## Survey of minimum direct gap and ionisation energy in films with (11-20) faces

For 19 films with (11-20) faces, the minimum direct gap and ionisation energy were calculated with r2SCAN in VASP 6.6.1. The results follow.

```
crystal           crystal structure    film  minimum direct gap (eV)  ionisation energy (eV)
Al4PN3(11-20)                  P3m1   6.5 Å                     1.90                    5.03
Li2TaNbO6(11-20)                R-3   5.2 Å                     3.86                    7.20
SrCuAs(11-20)              P6_3/mmc   6.3 Å                     0.46                    3.82
AlInAsP(11-20)                 P3m1   8.2 Å                     2.14                    5.71
In4CdSb4S(11-20)                R3m   9.1 Å                     1.20                    4.96
Cs2O(11-20)                    R-3m  14.4 Å                     1.17                    2.12
CaSb2O6(11-20)                P-31m  10.6 Å                     2.44                    7.49
AlSb(11-20)                wurtzite  10.9 Å                     1.69                    5.23
BaMgC2O6(11-20)                R-3m   5.0 Å                     4.69                    6.80
Zn3SeS2(11-20)                 P3m1   5.8 Å                     2.79                    6.14
AlInAs2(11-20)                 P3m1   4.1 Å                     2.29                    5.75
KYS2(11-20)                    R-3m   4.1 Å                     3.55                    5.56
Al3In2P5(11-20)                 R3m   8.0 Å                     1.90                    5.77
Cd2PI(11-20)                   P3m1   6.5 Å                     1.79                    5.49
GaAlN2(11-20)                  P3m1   6.3 Å                     2.66                    6.03
Cd2TeSe(11-20)                 P3m1   4.4 Å                     2.58                    5.97
ZnCdO2(11-20)                   R3m   6.9 Å                     1.17                    5.81
Zn4HgTe5(11-20)                 R3m   6.5 Å                     1.81                    5.40
InBP2(11-20)                   P3m1   7.2 Å                     1.22                    5.02
```

At the two ends of the range in ionisation energy stand CaSb2O6(11-20), with 7.49 eV, and Cs2O(11-20), with 2.12 eV. Where the ionisation energy is higher, the minimum direct gap is mostly larger too. ZnCdO2(11-20) and Al4PN3(11-20) depart from this. ZnCdO2(11-20) has the higher ionisation energy (5.81 eV against 5.03 eV), yet its minimum direct gap is smaller (1.17 eV against 1.90 eV). The ionisation energy hardly separates KYS2(11-20) (5.56 eV) from Cd2PI(11-20) (5.49 eV). Their minimum direct gaps, 3.55 eV and 1.79 eV, differ distinctly.